**A table of change in volume per atom and distance to the site's neighbours for point defects in crystals that contain cobalt**

We calculated the change in volume per atom and distance to the site's neighbours of 11 point defects in crystals that contain cobalt with MACE-MPA-0, using MACE 0.3.16, and collected the results in the table below.

```
crystal    crystal structure                      defect  change in volume (%)  mean distance to neighbours (Å)
NbCo4W                 F-43m  Fe-doped, cell of 24 atoms                -0.090                            2.788
CoMoSi          half-Heusler  Ni-doped, cell of 24 atoms                -0.021                            2.421
FeCoPd2                 Pmmm  Ga-doped, cell of 32 atoms                 0.290                            2.721
Co3S4                  Fd-3m                     12.5% P                 0.512                            2.213
CoNiSiGe                Pmm2                    12.5% Cu                 0.604                            2.474
HfCoNiSi2               C2/m  Zn-doped, cell of 30 atoms                 0.887                            2.380
Fe5Co2                  Fmmm                      25% Zn                 1.111                            2.518
Co3Si               P6_3/mmc  Ge-doped, cell of 24 atoms                 1.162                            2.509
SrCo2As2              I4/mmm  Pt-doped, cell of 25 atoms                 1.345                            2.500
Co3Cu2                 P-3m1                    16.7% Ru                 3.674                            2.570
CoSi                   P2_13                    12.5% Sb                10.107                            2.699
```

CoSi with 12.5% Sb has the largest change in volume per atom in the table, at 10.107 %. Fe-doped NbCo4W has the smallest change in volume per atom, at -0.090 %. There is no obvious link between the change in volume per atom and the distance to the site's neighbours here.